The maximum zone-centre phonon frequency without LO shift, formation energy, minimum optical phonon frequency and volume per atom of crystals that contain germanium

Here are 9 crystals that contain germanium, each with its maximum zone-centre phonon frequency without LO shift, formation energy, minimum optical phonon frequency and volume per atom. None of these numbers is measured. They come from PBE calculations that I ran in the unnamed plane-wave code.

```
crystal	max. phonon at Γ, no LO shift (cm⁻¹)	formation energy (eV/atom)	min. optical phonon at Γ (cm⁻¹)	volume per atom (Å³)
Si2GeN4 (Pm)	999.1	-0.68	135	11.3
Zr2GeO6 (C2)	913.4	-2.66	67	21.7
HfTiGe2O6 (P4/mmm)	787.7	-2.02	-246	12.9
Au2GeP2 (Cmcm)	543.1	-0.03	-38	20.2
SiGe11 (Cm)	363.6	0.01	56	23.6
Ga13Ge2 (R-3m)	268.6	0.06	18	24.5
Ge3Sn (P2/m)	262.4	0.06	37	26.9
CdCu2GeSe4 (I-42m)	245.9	-0.34	46	23.9
GeBiSbS4 (I-4m2)	227.6	-0.18	-189	24.3
```

The maximum zone-centre phonon frequency without LO shift and the volume per atom largely move against each other: the higher the one, the smaller the other, as a rule. The tendency does not hold for Ga13Ge2 compared with CdCu2GeSe4. Although the maximum zone-centre phonon frequency without LO shift of Ga13Ge2 is higher (268.6 cm⁻¹ against 245.9 cm⁻¹), its volume per atom, 24.5 Å³, is larger than the 23.9 Å³ of CdCu2GeSe4. In the phonon table, a negative frequency marks an imaginary one, and it tells me that the structure is not stable in this form.